# Lattice thermal conductivity at 300 K, electronic permittivity, Poisson's ratio and elastic constant C12 calculated for crystals that contain calcium

I calculated the lattice thermal conductivity at 300 K, electronic permittivity, Poisson's ratio and elastic constant C12 of 9 crystals that contain calcium with PBEsol, using VASP, and collected the results in the following table.

| crystal | structure | lattice thermal conductivity at 300 K (W/(m K)) | electronic relative permittivity | Poisson's ratio | C12 (GPa) |
|---|---|---|---|---|---|
| Ca2MgSe3 | P-3m1 | 6.44 | 6.131 | 0.24 | 33 |
| Ca2MgS3 | P-3m1 | 10.67 | 5.366 | 0.24 | 39 |
| CaCdC2O6 | R-3 | 3.49 | 3.080 | 0.34 | 82 |
| CaHgO2 | R-3m | 15.45 | 4.277 | 0.39 | 39 |
| CaMgC2O6 | R-3 | 6.84 | 2.808 | 0.29 | 71 |
| CaAlAsO | P6_3mc | 7.67 | 6.675 | 0.25 | 49 |
| Ca2AsI | R-3m | 1.93 | 6.572 | 0.24 | 20 |
| CaAlPO | P6_3mc | 11.04 | 6.102 | 0.26 | 53 |
| CaS | rock salt | 27.09 | 5.211 | 0.22 | 23 |

The highest elastic constant C12 in the table was found for CaCdC2O6, at 82 GPa, while the lowest elastic constant C12 was that of Ca2AsI, at 20 GPa. Crystals with a higher elastic constant C12 tended to have a higher Poisson's ratio as well. The trend was broken by CaAlPO and CaHgO2: although the elastic constant C12 of CaAlPO (53 GPa) was higher than that of CaHgO2 (39 GPa), its Poisson's ratio (0.26) was lower than that of CaHgO2 (0.39). Averaged over the 5 crystals that contain oxygen, the elastic constant C12 was 59 GPa. For the other crystals it was 29 GPa.